We calculated the lattice parameter a and density of 8 crystals of the Cu3Au type with LAK in VASP 6.6.1. The results are collected in the table.

\begin{tabular}{lrr}
\hline
crystal & a (Å) & density (g/cm³) \\
\hline
GaPt3 & 3.959 & 17.531 \\
FePt3 & 3.944 & 17.352 \\
Cu3Pt & 3.749 & 12.159 \\
YSn3 & 4.768 & 6.819 \\
FeNi3 & 3.580 & 8.391 \\
CdPt3 & 4.088 & 16.952 \\
FePd3 & 3.956 & 10.062 \\
ZnPt3 & 3.952 & 17.501 \\
\hline
\end{tabular}

In this set, YSn3 has the lowest density, 6.819 g/cm³, and GaPt3 the highest, 17.531 g/cm³. For these crystals, the lattice parameter a and the density appear unrelated. The 5 crystals that contain platinum have a mean density of 16.299 g/cm³. For the others, the mean is 8.424 g/cm³. The lattice parameter a hardly distinguishes GaPt3 from FePd3, at 3.959 Å and 3.956 Å. The density, at 17.531 g/cm³ and 10.062 g/cm³, does. The series FeNi3 8.391 g/cm³, FePd3 10.062 g/cm³, FePt3 17.352 g/cm³ differs in one element only, taken down its group, and the density increases throughout.